Using UPET 0.3.1, the elastic constant C11, shear modulus and Debye temperature were calculated at the PET-OMat-S level for 11 crystals of space group P4mm, and the values are summarised in the following table.

```
crystal      C11 (GPa)  shear modulus (GPa)  elastic Debye temperature (K)
BaHfAl4Au4      117.36                   21                            180
TiNb2Cu6Pt      200.11                   47                            307
TiAlCoPt        175.98                   48                            307
TaAlRhRu        285.02                   72                            339
NbW2Mo          423.63                  102                            353
TiAlCoIr        264.84                   77                            387
HfFeCo3Ni3      243.07                   79                            405
CoNiCu2         289.14                   70                            413
Ti2CoCu         192.51                   59                            417
Fe5Ni2Pd2Pt     319.72                   97                            428
TiAlCoCu        181.02                   58                            430
```

Of the crystals considered, NbW2Mo has the highest elastic constant C11, at 423.63 GPa, whereas BaHfAl4Au4, at 117.36 GPa, has the lowest. The shear modulus and the elastic constant C11 broadly increase together across the table.

The comparison of HfFeCo3Ni3 with CoNiCu2 runs counter to this trend. Although HfFeCo3Ni3 has the higher shear modulus of the two (79 GPa against 70 GPa), its elastic constant C11 is lower (243.07 GPa against 289.14 GPa). Separating the table into the 5 crystals that contain titanium and the others gives mean elastic constants C11 of 202.89 GPa and 279.66 GPa respectively.